We calculated the band gaps of 14 crystals that contain oxygen with r2SCAN, using VASP, and collected the results in the table below. Before the calculations, each structure was relaxed with PBE. The mean atomic mass is set by the formula alone, not by the calculations.

```
crystal	structure	band gap (eV)	mean atomic mass (u)
AlGaO3	C2/m	3.6	28.94
HfSi3O8	P2	5.3	32.56
NaNbO3	R3c	3.2	32.78
CsLiSO4	P6_3	6.0	33.70
BaSrCaMgSi2O8	P3m1	5.5	33.82
ZnO	P4_2/mnm	1.1	40.69
Zn2GeSnO6	R3	2.2	41.81
Sr2ZrSnO6	P4/mcc	3.8	48.12
La2TiRuO6	P4/mmm	0.0	52.28
Sr2BiAsO6	I4/m	1.9	55.51
HfWO5	Pmc2_1	2.6	63.19
WO2	P2_1/c	0.0	71.95
Sb4TeSeO4	C2/m	0.3	75.76
ScBiTeO2	I4mm	0.8	82.71
```

Crystals with a higher mean atomic mass tend to have a smaller band gap. CsLiSO4 and AlGaO3 run the other way. The mean atomic mass of CsLiSO4, at 33.70 u, is higher than the 28.94 u of AlGaO3, yet the band gap of CsLiSO4 is larger, at 6.0 eV against 3.6 eV.